The following table holds volume per atom and maximum zone-centre phonon frequency without LO shift of 10 crystals of three elements, as computed with CHGNet 0.3.0+D3(BJ) in the chgnet package.

| crystal | volume per atom (Å³) | max. phonon at Γ, no LO shift (cm⁻¹) |
|---|---|---|
| Sc2AlN3 (P-3m1) | 10.149 | 671.45 |
| ScHO2 (Cmc2_1) | 10.475 | 2967.20 |
| BaTiO3 (R3m) | 13.118 | 536.42 |
| La4PtO8 (Cmmm) | 14.220 | 645.06 |
| WMoSe4 (P-6m2) | 19.899 | 318.10 |
| GaCuSe2 (I-42d) | 21.614 | 199.22 |
| GaInP2 (P3m1) | 22.312 | 308.18 |
| CsPbF3 (cubic perovskite) | 22.997 | 210.64 |
| PaBr3O (C2/m) | 29.177 | 470.24 |
| CsPbBr3 (cubic perovskite) | 42.197 | 114.97 |

Among these crystals, ScHO2 shows the highest maximum zone-centre phonon frequency without LO shift (2967.20 cm⁻¹), while CsPbBr3 shows the lowest (114.97 cm⁻¹). We see a general tendency for a higher maximum zone-centre phonon frequency without LO shift to go with a smaller volume per atom. Not every pair follows the pattern. For PaBr3O and GaCuSe2, the maximum zone-centre phonon frequencies without LO shift are 470.24 cm⁻¹ and 199.22 cm⁻¹, so PaBr3O has the higher maximum zone-centre phonon frequency without LO shift, yet the volumes per atom are 29.177 Å³ and 21.614 Å³, and the volume per atom of PaBr3O is the larger one. For the 4 entries that contain oxygen, the mean maximum zone-centre phonon frequency without LO shift comes to 1154.73 cm⁻¹. The other entries give 303.76 cm⁻¹.